### Band gaps of crystals of three elements

For 9 crystals of three elements I calculated the band gaps with WC, using Elk. The results are in the table below. I used structures that had already been relaxed with LDA. The mean atomic mass column comes from the chemical formula alone.

| crystal | mean atomic mass (u) | band gap (eV) |
|---|---|---|
| K2SiF6 (Fm-3m) | 24 | 8.145 |
| SrTiO3 (cubic perovskite) | 37 | 1.878 |
| BaTiO3 (cubic perovskite) | 47 | 1.831 |
| MgCdS2 (P3m1) | 50 | 1.967 |
| Y4P2S3 (P-6m2) | 57 | 0.000 |
| NbNiSi (half-Heusler) | 60 | 0.000 |
| PbTiO3 (P4mm) | 61 | 1.561 |
| Cd4Te3Se (P-43m) | 114 | 0.543 |
| ZnCd3Te4 (P-43m) | 114 | 0.822 |

As a rule, the higher the mean atomic mass, the smaller the band gap, although the trend is not strict. One case against the trend: for ZnCd3Te4 the mean atomic mass is 114 u and the band gap is 0.822 eV, for Y4P2S3 the mean atomic mass is 57 u and the band gap is 0.000 eV. The higher mean atomic mass here comes with the larger band gap.